This entry collects shear modulus, mean nearest-neighbour distance and longitudinal speed of sound of 17 crystals of space group R-3. We calculated everything with SevenNet-l3i5, using SevenNet 0.13.0.

```
crystal        shear modulus (GPa)  mean nearest-neighbour distance (Å)  longitudinal speed of sound (km/s)
La3Pd2                           4                                3.008                                2.57
Li2TaNbSe6                      25                                2.603                                3.74
La2HgSnO6                       17                                2.188                                3.85
Al3GaSe6                        22                                2.563                                4.16
La2SnPbO6                       38                                2.205                                4.46
NiPt3As8                        46                                2.445                                4.51
La2TiSnO6                       34                                2.113                                4.70
Li2TaNbS6                       31                                2.463                                4.81
Na2Ca6BiSbO12                   42                                2.175                                5.55
Y2CdSiO6                        48                                1.960                                5.84
Ca2LaRuO6                       52                                2.105                                6.24
TeSeO6                         100                                1.853                                6.48
ScAlIn2O6                       81                                1.998                                6.69
CaSc2SnO6                       65                                2.099                                7.03
Mg6TeSO12                       65                                1.888                                7.64
Li2NbVO6                        78                                1.932                                7.70
ScAl3O6                        106                                1.898                                9.31
```

On the whole, crystals with a higher longitudinal speed of sound also have a higher shear modulus, though not every pair follows this. Mg6TeSO12 and TeSeO6 don't fit this. The longitudinal speed of sound of Mg6TeSO12 is higher (7.64 km/s vs. 6.48 km/s), but its shear modulus of 65 GPa is lower than the 100 GPa of TeSeO6. Li2TaNbS6 and La2SnPbO6 are another exception: Li2TaNbS6 has the higher longitudinal speed of sound (4.81 km/s against 4.46 km/s), yet its shear modulus is lower than that of La2SnPbO6 (31 GPa against 38 GPa). ScAl3O6 comes out with the highest shear modulus, 106 GPa. The lowest shear modulus belongs to La3Pd2, at 4 GPa.